# Calculated substitution energy and distance to the site's neighbours of point defects in crystals that contain aluminium

This table collects calculated substitution energy and distance to the site's neighbours for 13 point defects in crystals that contain aluminium. All values come from PET-OMat-S calculations carried out in UPET.

<table>
<tr><th>crystal</th><th>crystal structure</th><th>defect</th><th>substitution energy (eV)</th><th>mean distance to neighbours (Å)</th></tr>
<tr><td>Al2Ga3InN6</td><td>P3m1</td><td>Mn-doped, cell of 36 atoms</td><td>3.2</td><td>2.0221</td></tr>
<tr><td>Al5Co2</td><td>P6_3/mmc</td><td>Sn-doped, cell of 28 atoms</td><td>1.9</td><td>2.6888</td></tr>
<tr><td>AlGa4As5</td><td>R3m</td><td>Si-doped, cell of 40 atoms</td><td>0.9</td><td>2.4398</td></tr>
<tr><td>Al3Cu2</td><td>P-3m1</td><td>Pt-doped, cell of 30 atoms</td><td>-2.2</td><td>2.6588</td></tr>
<tr><td>TaAl3</td><td>I4/mmm</td><td>Ti-doped, cell of 36 atoms</td><td>-0.3</td><td>2.8170</td></tr>
<tr><td>AlN</td><td>zinc blende</td><td>Si-doped, cell of 54 atoms</td><td>8.6</td><td>2.2375</td></tr>
<tr><td>AlAgTe2</td><td>I-42d</td><td>Zn-doped, cell of 32 atoms</td><td>0.2</td><td>2.7391</td></tr>
<tr><td>AlGa2As2P</td><td>I-4m2</td><td>Si-doped, cell of 30 atoms</td><td>1.2</td><td>2.4101</td></tr>
<tr><td>ScAlN2</td><td>P-3m1</td><td>Hf-doped, cell of 48 atoms</td><td>-0.1</td><td>2.1878</td></tr>
<tr><td>GaAlAs2</td><td>Pmn2_1</td><td>Si-doped, cell of 32 atoms</td><td>1.3</td><td>2.4218</td></tr>
<tr><td>ScAlGa2O6</td><td>R3</td><td>Si-doped, cell of 40 atoms</td><td>-0.9</td><td>1.8501</td></tr>
<tr><td>AlNi</td><td>CsCl type</td><td>Li-doped, cell of 32 atoms</td><td>0.8</td><td>2.5414</td></tr>
<tr><td>Al3In2CuO8</td><td>Cm</td><td>Sn-doped, cell of 28 atoms</td><td>1.1</td><td>2.1413</td></tr>
</table>

In this table the largest distance to the site's neighbours belongs to Ti-doped TaAl3 (2.8170 Å) and the smallest to Si-doped ScAlGa2O6 (1.8501 Å). The substitution energy and the distance to the site's neighbours show no clear relation in this table. Crystals that contain nitrogen, 3 in number, show a mean distance to the site's neighbours of 2.1491 Å, compared with 2.4708 Å for the rest. Only neutral defects are treated, and the energies refer to atoms exchanged with the pure elements.